For 15 crystals of four elements, the table gives the volume per atom, formation energy, elastic constant C12 and Young's modulus. The calculations used rVV10 as implemented in the unnamed code.

| crystal | volume per atom (Å³) | formation energy (eV/atom) | C12 (GPa) | Young's modulus (GPa) |
|---|---|---|---|---|
| CaAlSiH (P3m1) | 17.608 | -0.4178 | 47.2 | 93 |
| InGe2SbS5 (P3m1) | 22.684 | -0.4561 | 45.1 | 50 |
| Mo4Te3Se3S2 (P3m1) | 22.389 | -0.4872 | 41.8 | 71 |
| GeSnSeS3 (P3m1) | 22.846 | -0.3217 | 38.4 | 50 |
| SrAlSiH (P3m1) | 19.324 | -0.4705 | 38.1 | 96 |
| W4Te3Se3S2 (P3m1) | 22.432 | -0.3366 | 37.9 | 78 |
| GeSnSe2S2 (P3m1) | 23.648 | -0.2552 | 37.8 | 42 |
| WSnSe2S2 (P3m1) | 22.352 | -0.3078 | 33.4 | 59 |
| TiSnSe2S2 (P3m1) | 23.347 | -0.7909 | 30.6 | 50 |
| BaAlSiH (P3m1) | 21.404 | -0.4894 | 29.3 | 91 |
| Sc2Ge2Se3S2 (P-3m1) | 23.048 | -1.0992 | 29.1 | 61 |
| HfSnSe2S2 (P3m1) | 24.834 | -0.9323 | 28.3 | 52 |
| Cr2SiGeTe6 (R3) | 28.714 | -0.1136 | 24.3 | 44 |
| Bi5SbTe3Se3 (P3m1) | 33.242 | -0.2643 | 22.1 | 52 |
| GeBiSbTe4 (R-3m) | 33.230 | -0.1528 | 18.1 | 55 |

The Young's modulus tends to fall as the volume per atom rises. For Bi5SbTe3Se3 and GeSnSe2S2 the order is not as expected. Bi5SbTe3Se3 has a larger volume per atom (33.242 Å³ against 23.648 Å³) and a higher Young's modulus (52 GPa against 42 GPa). GeBiSbTe4 and InGe2SbS5 are also an exception. GeBiSbTe4 has the larger volume per atom (33.230 Å³ against 22.684 Å³), yet its Young's modulus is higher (55 GPa against 50 GPa). Of all entries, SrAlSiH has the highest Young's modulus (96 GPa). GeSnSe2S2 has the lowest (42 GPa). With almost equal volumes per atom (22.684 Å³ and 22.432 Å³), InGe2SbS5 and W4Te3Se3S2 still differ in Young's modulus: 50 GPa against 78 GPa.